# Effective hole mass and minimum direct gap in crystals of space group P3m1

The table lists the calculated effective hole mass and minimum direct gap of 11 crystals of space group P3m1, obtained with PBE in CP2K. Mean atomic masses derive from the formulas, not from the calculations.

| crystal | hole mass (mₑ) | mean atomic mass (u) | minimum direct gap (eV) |
|---|---|---|---|
| Y2Al3BN6 | 1.06 | 29.5 | 2.087 |
| InBN2 | 0.34 | 38.4 | 0.770 |
| YGa7P8 | 0.31 | 51.5 | 1.029 |
| Ga3AlAs4 | 0.07 | 67.0 | 0.327 |
| AlIn2AsP2 | 0.12 | 65.6 | 0.423 |
| Zn3Cd2HgS6 | 0.38 | 67.8 | 0.747 |
| ScAlGa2N4 | 0.56 | 33.4 | 2.330 |
| Mg6TeSe5 | 0.49 | 55.7 | 1.385 |
| ZrSi5C6 | 0.27 | 25.3 | 0.698 |
| ZrHfSnO6 | 0.95 | 53.8 | 3.025 |
| ScBN2 | 1.15 | 20.9 | 2.147 |

A larger minimum direct gap tends to go with a larger effective hole mass. YGa7P8 departs from this: its minimum direct gap is larger than that of Zn3Cd2HgS6 (1.029 eV against 0.747 eV), yet its effective hole mass is smaller (0.31 mₑ against 0.38 mₑ). The tendency likewise fails for ScAlGa2N4 and Y2Al3BN6, since ScAlGa2N4 combines the larger minimum direct gap, 2.330 eV against 2.087 eV, with a smaller effective hole mass, 0.56 mₑ against 1.06 mₑ. The largest effective hole mass, 1.15 mₑ, belongs to ScBN2, the smallest, 0.07 mₑ, to Ga3AlAs4.